This brief covers 9 crystals with the cubic perovskite structure that contain oxygen. Their volume per atom and density, as listed in the table, were calculated with PET-OMat-S in UPET. Unlike the other columns, the mean atomic mass is determined by the formula alone.

```
crystal  volume per atom (Å³)  density (g/cm³)  mean atomic mass (u)
VAlO3                   9.653             4.33                  25.2
TiVO3                  11.473             4.25                  29.4
KNbO3                  13.341             4.48                  36.0
SrGeO3                 11.486             6.02                  41.6
CdTiO3                 11.758             5.88                  41.7
SrNbO3                 13.677             5.55                  45.7
LaMnO3                 12.236             6.56                  48.4
BaRuO3                 13.287             7.16                  57.3
TlBiO3                 16.154             9.48                  92.3
```

Mean atomic mass and volume per atom broadly go together in this set, with a higher mean atomic mass usually matched by a larger volume per atom. The tendency does not hold for CdTiO3 and KNbO3. Although CdTiO3 has a higher mean atomic mass (41.7 u, against 36.0 u for KNbO3), its volume per atom of 11.758 Å³ is smaller than the 13.341 Å³ of KNbO3. In terms of volume per atom, TlBiO3 (16.154 Å³) and VAlO3 (9.653 Å³) mark the two ends of the range.